## A table of volume per atom and degree of spin polarisation near the Fermi level for crystals that contain carbon

What we had here were 10 crystals that contain carbon, and for each of them we calculated the volume per atom and degree of spin polarisation near the Fermi level with PBE, using the unnamed plane-wave code.

```
crystal    structure  volume per atom (Å³)  degree of spin polarisation (%)
Co8CN          Fm-3m                 10.35                               77
Ni8CN          Fm-3m                 10.41                               45
HfVCr4C4        C2/m                 10.42                                3
GaFe3C         Pm-3m                 10.63                               54
V2Si3C5         P3m1                 10.93                               15
Al2Fe6C       P4/mmm                 11.17                               65
TiV3SnC3        P3m1                 14.15                               13
Ca3TiAs2C      P-6m2                 23.26                               11
Pr3ZnC         Pm-3m                 24.72                               75
Pr3InC         Pm-3m                 25.69                               85
```

Of all the crystals, Pr3InC had the highest degree of spin polarisation near the Fermi level, 85 %, and HfVCr4C4 had the lowest degree of spin polarisation near the Fermi level, 3 %. Knowing the degree of spin polarisation near the Fermi level of a crystal in this set told us little about its volume per atom. We grouped together the 3 crystals that contain vanadium. Their degree of spin polarisation near the Fermi level averaged 10 %, while the other crystals averaged 59 %. Volumes from PBE are usually a bit larger than measured ones, and the densities correspondingly a bit too low.